Change in volume per atom and distance to the site's neighbours computed for a set of point defects in crystals that contain oxygen

We calculated change in volume per atom and distance to the site's neighbours for 9 point defects in crystals that contain oxygen. All values come from LAK calculations carried out in VASP 6.6.1.

| crystal | crystal structure | defect | change in volume (%) | mean distance to neighbours (Å) |
|---|---|---|---|---|
| SrWO4 | I4_1/a | Mo-doped, cell of 24 atoms | -0.16 | 1.783 |
| Mg3ZnO4 | Pm-3m | 12.5% N | 0.40 | 2.112 |
| Sr3Ti2O7 | I4/mmm | 3.57% N | 0.42 | 2.048 |
| KLaTi2O6 | P4/mmm | 16.7% N | 1.93 | 2.061 |
| BaHf2PbO6 | Pmm2 | 16.7% N | 2.92 | 2.236 |
| LuBO3 | R-3c | 25% Zn | 4.28 | 1.845 |
| NiO | R-3m | Bi-doped, −3% biaxial strain in the (0001) plane, cell of 28 atoms | 4.51 | 2.288 |
| SnO2 | P4_2/mnm | Ge-doped, cell of 24 atoms | 7.20 | 2.326 |
| BaReO3 | cubic perovskite | 25% Bi | 9.32 | 2.263 |

The largest distance to the site's neighbours in the table belongs to Ge-doped SnO2 (2.326 Å), the smallest to Mo-doped SrWO4 (1.783 Å). Crystals with a larger distance to the site's neighbours tend to have a larger change in volume per atom as well, though not in every case. The comparison of Mg3ZnO4 with 12.5% N with LuBO3 with 25% Zn runs against the tendency: the distance to the site's neighbours of Mg3ZnO4 with 12.5% N is larger (2.112 Å against 1.845 Å), whereas its change in volume per atom is smaller (0.40 % against 4.28 %).